**Table of minimum direct gaps for crystals of space group P2_1/m**

We have now calculated the minimum direct gaps for 9 crystals of space group P2_1/m, using LDA in GPAW, and the results are collected in the table. The crystal structures were relaxed beforehand with rev-vdW-DF2. Unlike the other columns, the mean atomic mass comes straight from the formula rather than from the calculations.

```
crystal    mean atomic mass (u)  minimum direct gap (eV)
ZnSnO2                       54                    1.406
SrSnO2                       60                    1.770
GeSnS2                       64                    0.961
CdSnO2                       66                    1.077
Ge3SnSe4                     82                    0.596
Sn2SeS                       87                    0.738
Ge2TeSe                      88                    0.370
GeSnTeSe                     99                    0.403
GeBiSbTe4                   131                    0.373
```

As a rough rule here, the larger the minimum direct gap, the lower the mean atomic mass. The trend does not hold for SrSnO2 compared with ZnSnO2. With 1.770 eV against 1.406 eV, SrSnO2 has the larger minimum direct gap, but its mean atomic mass of 60 u is higher than that of ZnSnO2, which is 54 u.